**Computed density of states near the Fermi level and work function of films with (100) faces**

The values in the table were obtained from PBE calculations in GPAW and cover the density of states near the Fermi level and work function of 10 films with (100) faces. Structural relaxation had been carried out earlier with PBEsol, and the relaxed structures were used as given.

| crystal | crystal structure | film | DOS within 0.2 eV of the Fermi level (states/eV per atom) | work function (eV) |
|---|---|---|---|---|
| CuAuBi(100) | P4/nmm | 8.4 Å | 0.36 | 4.3 |
| Pt2Si(100) | I4/mmm | 5.9 Å | 0.38 | 5.0 |
| NiSi(100) | Pnma | 10.3 Å | 0.39 | 4.8 |
| ZrTiSi2(100) | Pmn2_1 | 9.2 Å | 0.52 | 3.7 |
| Li4Mg(100) | C2/m | 13.7 Å | 0.54 | 3.1 |
| HfSi2(100) | Fddd | 6.3 Å | 0.55 | 3.8 |
| HfTiSiC(100) | Pmn2_1 | 4.6 Å | 0.60 | 3.4 |
| TiIrO4(100) | Cmmm | 9.6 Å | 0.62 | 5.9 |
| MnCuAs(100) | P4/nmm | 8.9 Å | 0.62 | 4.3 |
| TaW(100) | Cmmm | 11.2 Å | 1.09 | 4.0 |

The density of states near the Fermi level ranged from 0.36 states/eV per atom for CuAuBi(100) to 1.09 states/eV per atom for TaW(100), so these two crystals had the lowest and the highest density of states near the Fermi level in the set. Comparing the work function with the density of states near the Fermi level gave no clear pattern for the crystals in the table.